## Crystals that contain tin: calculated shear modulus and mean nearest-neighbour distance

The table lists the shear modulus and mean nearest-neighbour distance of 15 crystals that contain tin, as calculated with PBE+D3(BJ) in CP2K.

| crystal | structure | shear modulus (GPa) | mean nearest-neighbour distance (Å) |
|---|---|---|---|
| ZnSnO3 | R32 | 53.3 | 2.0477 |
| MgSnO3 | R-3 | 76.5 | 2.0603 |
| SnO2 | rutile | 75.7 | 2.0871 |
| SrSnO3 | cubic perovskite | 90.7 | 2.2267 |
| GeSn2C | P-4m2 | 40.3 | 2.3767 |
| CdSnAsP | R3m | 20.3 | 2.5486 |
| CdSnAs2 | P-4m2 | 20.7 | 2.6419 |
| CdSnAs2 | I-42d | 22.5 | 2.6467 |
| SnSeS | Imma | 24.9 | 2.6524 |
| SnSe2 | Fd-3m | 22.1 | 2.7443 |
| LiMgSn | half-Heusler | 20.9 | 2.7603 |
| Sn4AsP3 | Pm-3m | 42.8 | 2.8051 |
| Sn2AsP | P4/mmm | 41.3 | 2.8309 |
| InSn | NiAs type | 8.0 | 3.0878 |
| SnPbI4 | P2/m | 7.3 | 3.2221 |

For SrSnO3 a shear modulus of 90.7 GPa was obtained, the highest in the set, and for SnPbI4 one of 7.3 GPa, the lowest. A tendency is seen for the shear modulus to fall as the mean nearest-neighbour distance rises: a larger mean nearest-neighbour distance mostly goes with a lower shear modulus. This tendency is not followed by Sn2AsP and CdSnAsP. Although Sn2AsP has the larger mean nearest-neighbour distance (2.8309 Å, compared with 2.5486 Å for CdSnAsP), its shear modulus of 41.3 GPa is higher than the 20.3 GPa of CdSnAsP. A further exception is found for Sn4AsP3 and CdSnAs2 (P-4m2): the mean nearest-neighbour distance of Sn4AsP3 is larger (2.8051 Å against 2.6419 Å), yet its shear modulus is higher (42.8 GPa against 20.7 GPa).